## Crystals that contain scandium compared by band gap and formation energy

Calculations with PBE, run in SIESTA, supplied the band gap and formation energy of the 10 crystals that contain scandium collected in the table below. The mean atomic mass shown alongside follows from the formula alone and is not a calculated result.

| crystal | structure | mean atomic mass (u) | band gap (eV) | formation energy (eV/atom) |
|---|---|---|---|---|
| Sc2O3 | R-3 | 27.6 | 4.1 | −3.568 |
| Ca2Sc2O5 | Ima2 | 27.8 | 3.7 | −3.336 |
| LaSc2BO6 | R32 | 33.6 | 3.3 | −3.033 |
| Sc6AlN7 | Immm | 28.2 | 0.1 | −2.039 |
| Sc3AlInN5 | R3m | 34.7 | 0.9 | −1.465 |
| ScAl3N4 | Pm-3m | 22.7 | 2.1 | −1.440 |
| Sc3In2N5 | I4/mmm | 43.5 | 0.4 | −1.190 |
| YScGa2N4 | Cm | 41.2 | 1.3 | −1.019 |
| ScCrC2 | P6_3/mmc | 30.2 | 0.0 | −0.438 |
| Sc2Co3Ru3C2 | P-4m2 | 59.4 | 0.0 | −0.290 |

The 3 crystals in the table that contain oxygen have a mean band gap of 3.7 eV, compared with 0.7 eV for the rest. As a rule, crystals with a larger band gap here have a lower formation energy, though the pattern is not without exceptions. YScGa2N4 and Sc6AlN7 go against the tendency: YScGa2N4 has the larger band gap of the two (1.3 eV against 0.1 eV), while its formation energy is higher (−1.019 eV/atom against −2.039 eV/atom).